### Crystals that contain oxygen and their calculated density, volume per atom and formation energy

In this experiment the density, volume per atom and formation energy of 11 crystals that contain oxygen were computed with SevenNet-0, and SevenNet was used for all runs. The table collects the results.

| crystal | density (g/cm³) | volume per atom (Å³) | formation energy (eV/atom) |
|---|---|---|---|
| KNaBi2O6 (R3) | 5.77 | 16.574 | -1.208 |
| AlBi3O6 (Imm2) | 8.39 | 14.836 | -1.572 |
| TlAgGe2O6 (R-3) | 6.21 | 14.803 | -1.092 |
| BaSrHfTiO6 (F-43m) | 6.70 | 13.567 | -3.275 |
| GaInCuAgO4 (P3m1) | 6.52 | 13.373 | -1.178 |
| KScCuO3 (Imm2) | 4.29 | 12.627 | -1.786 |
| MgZn3O4 (Cc) | 4.78 | 12.364 | -1.772 |
| Al3In5O12 (P1) | 6.43 | 10.942 | -2.053 |
| NaLiMgC2O6 (R3) | 2.48 | 10.604 | -1.958 |
| YAlO3 (R-3c) | 5.23 | 10.410 | -3.320 |
| TaAlO4 (C2/c) | 7.81 | 9.639 | -2.878 |

- In most pairs of crystals, the one with the larger volume per atom also has the higher formation energy.
- BaSrHfTiO6 and MgZn3O4 go against this tendency: BaSrHfTiO6 has the larger volume per atom (13.567 Å³ against 12.364 Å³), yet its formation energy is lower, -3.275 eV/atom against -1.772 eV/atom.
- No crystal here exceeds KNaBi2O6 in volume per atom, which reaches 16.574 Å³, and none falls below TaAlO4, which comes to 9.639 Å³.